This step of the workflow collects the shear modulus and elastic constant C44 of 7 crystals that contain antimony, each calculated with PET-OMAD-S+D3(BJ) using UPET.

| crystal | structure | shear modulus (GPa) | C44 (GPa) |
|---|---|---|---|
| In5SbP4 | R3m | 19.8 | 12 |
| Al4SbAs3 | R3m | 32.5 | 30 |
| In2SbAs | P-4m2 | 22.4 | 30 |
| GaInSb2 | P-4m2 | 23.2 | 31 |
| Al2InSbAs2 | I-4m2 | 28.8 | 39 |
| Al2SbAs | P-4m2 | 32.5 | 43 |
| Ga2SbAs | P-4m2 | 34.0 | 46 |

Of the crystals in the table, Ga2SbAs has the highest elastic constant C44, at 46 GPa, and In5SbP4 has the lowest, at 12 GPa. The elastic constant C44 mostly follows the shear modulus, so that a higher shear modulus tends to come with a higher elastic constant C44. This does not hold for Al4SbAs3 and GaInSb2. Although Al4SbAs3 has the higher shear modulus of the two (32.5 GPa against 23.2 GPa), its elastic constant C44 is lower, at 30 GPa against 31 GPa.